The surface energy, work function and density of states near the Fermi level of 7 films that contain silicon were computed with SIESTA 5.4.2, using revPBE, and are shown in the following table.

```
crystal         crystal structure    film  surface energy (J/m²)  work function (eV)  DOS within 0.2 eV of the Fermi level (states/eV per atom)
Y2AlSi2Sn(010)               C2/m   6.2 Å                   0.86               3.362                                                       0.53
HfNi2Si2(100)              I4/mmm   3.8 Å                   2.07               4.131                                                       0.57
TiVSi4(010)                  Amm2   6.9 Å                   1.70               4.214                                                       0.54
Pt2Si(101)                 I4/mmm   9.9 Å                   1.25               4.688                                                       0.35
ZrCo2Si2(100)              I4/mmm   7.4 Å                   2.56               4.158                                                       1.06
CaSi2(10-11)                 R-3m  16.1 Å                   0.88               3.633                                                       0.38
TiSi(010)                    Cmmm   4.1 Å                   1.01               3.245                                                       0.52
```

- There is a tendency for the surface energy to be higher when the density of states near the Fermi level is higher.
- One exception is Y2AlSi2Sn(010). Its density of states near the Fermi level is higher than that of Pt2Si(101) (0.53 states/eV per atom against 0.35 states/eV per atom), and still its surface energy, at 0.86 J/m², is lower than that of Pt2Si(101), at 1.25 J/m².
- Although Y2AlSi2Sn(010) and TiVSi4(010) agree closely in density of states near the Fermi level (0.53 states/eV per atom, 0.54 states/eV per atom), they differ clearly in surface energy (0.86 J/m², 1.70 J/m²).
- The highest density of states near the Fermi level in the table belongs to ZrCo2Si2(100), at 1.06 states/eV per atom. The lowest belongs to Pt2Si(101), at 0.35 states/eV per atom.